Table of volume per atom, minimum direct gap and density for crystals that contain nitrogen

Listed are 10 crystals that contain nitrogen with their volume per atom, minimum direct gap and density, as calculated with PBE in SIESTA. Mean atomic mass is fixed by the formula and needs no calculation.

```
crystal,structure,mean atomic mass (u),volume per atom (Å³),minimum direct gap (eV),density (g/cm³)
YAlGaN3,Cm,38,13.586,2.5,4.6
B4PN3,Cm,15,7.439,2.0,3.2
Sr2InSbN4,C2/m,58,15.225,0.4,6.4
HfGaN2F,P-6m2,59,12.589,1.5,7.8
Sc3AlN4,R-3m,27,10.791,1.5,4.2
ScAl3N4,Pm-3m,23,9.429,2.1,4.0
YAl3N4,Pm-3m,28,10.623,1.3,4.4
BaSrIN,R3m,91,29.934,1.8,5.1
NbNO,I4_1md,41,13.488,1.4,5.0
Zr3Si3N8,Pm,34,13.633,1.9,4.1
```

Volume per atom and mean atomic mass tend to rise together, a larger volume per atom mostly going with a higher mean atomic mass. Although the volume per atom of Zr3Si3N8 is larger than that of HfGaN2F (13.633 Å³ against 12.589 Å³), its mean atomic mass is lower (34 u against 59 u). B4PN3 has the smallest volume per atom (7.439 Å³), and BaSrIN the largest (29.934 Å³).

With PBE, volumes usually come out slightly too large and densities correspondingly slightly too low.